### Computed lattice parameter a and density of states near the Fermi level of crystals of the Cu3Au type

This table collects calculated lattice parameter a and density of states near the Fermi level for 13 crystals of the Cu3Au type. The method throughout is r2SCAN, and the program is VASP. Unlike the other columns, the mean atomic mass was not calculated but simply taken from the formula.

```
crystal,a (Å),mean atomic mass (u),DOS within 0.2 eV of the Fermi level (states/eV per atom)
Ta3Sn,4.212,165,0.914
MnAu3,4.096,161,0.382
Ta3Ge,4.094,154,0.842
Cs3Sr,7.319,122,1.211
Ag3Sn,4.223,111,0.289
YPd3,4.099,102,0.410
MnAg3,4.091,95,0.384
Co3Au,3.701,93,0.717
Ti3Au,4.057,85,1.471
Ga3Rh,3.890,78,0.563
Ni3Ru,3.560,69,1.691
MnCu3,3.680,61,0.449
Ti3Ga,4.008,53,0.945
```

The lattice parameter a ranges from 3.560 Å for Ni3Ru to 7.319 Å for Cs3Sr. The mean atomic mass and the lattice parameter a tend to go together here. Where the mean atomic mass is higher, the lattice parameter a is mostly larger as well. Compare MnAu3 with Ag3Sn: the mean atomic mass of MnAu3 is higher (161 u against 111 u), while its lattice parameter a is smaller (4.096 Å against 4.223 Å). This runs against the tendency.